The table below lists the maximum gap near the Fermi level and maximum atomic spin moment of 18 nitrogen-doped crystals, all calculated with HSE06 in VASP. Before these calculations, all structures were relaxed with a different method, PBEsol.

| crystal | crystal structure | defect | max. gap near the Fermi level (eV) | max. spin moment of an atom (μB) |
|---|---|---|---|---|
| Li2AlFeO4 | Pmn2_1 | N-doped, cell of 32 atoms | 2.4 | 4.13 |
| Cs3CuO | P6_3/mmc | N-doped, cell of 30 atoms | 1.8 | 0.62 |
| GeSn3O8 | Immm | N-doped, cell of 24 atoms | 2.8 | 0.62 |
| BaSnO3 | I4/mcm | N-doped, cell of 30 atoms | 1.9 | 0.58 |
| Ba3Hf2SnO9 | P-3m1 | N-doped, cell of 30 atoms | 3.4 | 0.58 |
| HfSiO4 | P-6m2 | N-doped, cell of 36 atoms | 2.7 | 0.57 |
| Ca3SiO5 | R3m | N-doped, cell of 27 atoms | 3.5 | 0.55 |
| La2TaNbO8 | C2 | N-doped, cell of 24 atoms | 2.5 | 0.54 |
| LiO | P-62m | N-doped, cell of 36 atoms | 1.5 | 0.47 |
| Mg2ZnO3 | Immm | N-doped, cell of 30 atoms | 2.8 | 0.45 |
| MgZn4CdO6 | Cm | N-doped, cell of 24 atoms | 1.6 | 0.41 |
| AgGaS2 | I-42d | N-doped, cell of 32 atoms | 1.4 | 0.34 |
| MgZnO2 | Amm2 | N-doped, −0.5% biaxial strain in the (10-10) plane, cell of 32 atoms | 2.4 | 0.29 |
| WSeS | – | N-doped, sheet, cell of 36 atoms | 1.4 | 0.24 |
| MoSeS | – | N-doped, sheet, cell of 36 atoms | 0.9 | 0.24 |
| AlAgO2 | P6_3/mmc | N-doped, cell of 32 atoms | 1.7 | 0.24 |
| Bi2SeO2 | I4/mmm | N-doped, cell of 25 atoms | 1.2 | 0.18 |
| ZrSiC2 | P3m1 | N-doped, cell of 48 atoms | 1.2 | 0.06 |

There is a general tendency in the table for the maximum gap near the Fermi level to increase as the maximum atomic spin moment increases. You can see an exception in N-doped Cs3CuO and N-doped Mg2ZnO3: N-doped Cs3CuO has the larger maximum atomic spin moment of the two, 0.62 μB compared with 0.45 μB, and still its maximum gap near the Fermi level (1.8 eV) is smaller than that of N-doped Mg2ZnO3 (2.8 eV). If we split the table into the 14 crystals that contain oxygen and the remaining ones, the mean maximum gap near the Fermi level is 2.3 eV for the first group and 1.2 eV for the second.